Worked example: surface energy, ionisation energy and electron affinity of films with (001) faces that contain oxygen

Using the unnamed code at the r2SCAN level, we computed the surface energy, ionisation energy and electron affinity of 8 films with (001) faces that contain oxygen. The table collects these results.

| crystal | crystal structure | film | surface energy (J/m²) | ionisation energy (eV) | electron affinity (eV) |
|---|---|---|---|---|---|
| LuGaO3(001) | C2/m | 11.9 Å | 1.8 | 6.650 | 4.41 |
| ZrHfO4(001) | P-42_1m | 6.4 Å | 1.7 | 6.569 | 2.02 |
| Mg4VO5(001) | I4/m | 6.4 Å | 1.1 | 1.905 | 1.53 |
| ThGeO4(001) | I4_1/a | 11.5 Å | 1.1 | 7.030 | 2.51 |
| TiO2(001) | P2_1/c | 5.0 Å | 0.8 | 7.814 | 4.58 |
| LaBiO4(001) | C2/c | 4.1 Å | 0.7 | 6.086 | 4.48 |
| MoPbO4(001) | I4_1/a | 9.0 Å | 0.4 | 7.195 | 4.35 |
| BaO(001) | rock salt | 5.5 Å | 0.3 | 3.047 | 0.81 |

The electron affinity ranges from 0.81 eV for BaO(001) to 4.58 eV for TiO2(001). Compare the electron affinity with the ionisation energy: where one is larger, the other is usually higher too. Compare LaBiO4(001) with ThGeO4(001). Although LaBiO4(001) has the larger electron affinity of the two (4.48 eV against 2.51 eV), its ionisation energy of 6.086 eV is lower than the 7.030 eV of ThGeO4(001).